**Worked example: minimum direct gap, energy above the bulk and effective hole mass of sheets that contain tellurium**

Consider the following 6 sheets that contain tellurium. Their minimum direct gap, energy above the bulk and effective hole mass were calculated using SIESTA 5.4.2 at the LDA level, and the results are given in the table.

\begin{tabular}{lrrrr}
\hline
crystal & form & minimum direct gap (eV) & energy above the bulk (J/m²) & hole mass (mₑ) \\
\hline
InSnBiTe4 & single layer & 0.6 & 0.37 & 0.230 \\
GeSnBi4Te8 & single layer & 1.0 & 0.34 & 0.549 \\
ScGeBiTe4 & single layer & 0.9 & 0.38 & 0.364 \\
In4Te2SeS & 2 layers & 1.0 & 0.20 & 1.524 \\
BiTeCl & 3 layers & 0.6 & 0.34 & 1.328 \\
W2TeS3 & 2 layers & 1.5 & 0.32 & 0.597 \\
\hline
\end{tabular}

Crystals with a larger effective hole mass tend, on the whole, to have a lower energy above the bulk. This does not hold for every pair. Although the effective hole mass of ScGeBiTe4 (0.364 mₑ) is larger than that of InSnBiTe4 (0.230 mₑ), the energy above the bulk of ScGeBiTe4 is higher: 0.38 J/m² against 0.37 J/m². Of all the crystals listed, In4Te2SeS has the largest effective hole mass (1.524 mₑ) and InSnBiTe4 the smallest (0.230 mₑ).